Crystals of space group R-3c that contain silicon, calculated formation energy and lattice parameter a

The table lists formation energy and lattice parameter a for 7 crystals of space group R-3c that contain silicon, calculated with PBE in VASP 6.6.1. Mean atomic masses come from the formulas, not from the calculations.

```json
[
  {"crystal": "LuNi3Si7", "mean atomic mass (u)": 49.79, "formation energy (eV/atom)": -0.388, "a (Å)": 7.468},
  {"crystal": "HoCo3Si7", "mean atomic mass (u)": 48.94, "formation energy (eV/atom)": -0.541, "a (Å)": 7.331},
  {"crystal": "HoFe3Si7", "mean atomic mass (u)": 48.10, "formation energy (eV/atom)": -0.419, "a (Å)": 7.341},
  {"crystal": "ZrCo3Si7", "mean atomic mass (u)": 42.24, "formation energy (eV/atom)": -0.490, "a (Å)": 7.263},
  {"crystal": "CdSiO3", "mean atomic mass (u)": 37.70, "formation energy (eV/atom)": -1.830, "a (Å)": 5.124},
  {"crystal": "CaNi3Si7", "mean atomic mass (u)": 37.52, "formation energy (eV/atom)": -0.344, "a (Å)": 7.481},
  {"crystal": "CaMn3Si7", "mean atomic mass (u)": 36.50, "formation energy (eV/atom)": -0.170, "a (Å)": 7.565}
]
```

Lattice parameter a ranges from 5.124 Å for CdSiO3 to 7.565 Å for CaMn3Si7. Where the lattice parameter a is larger, the formation energy is usually higher too. The trend fails for HoCo3Si7 against ZrCo3Si7. Lattice parameter a: 7.331 Å and 7.263 Å. Formation energy: −0.541 eV/atom and −0.490 eV/atom. So HoCo3Si7 has the larger lattice parameter a, yet its formation energy is lower.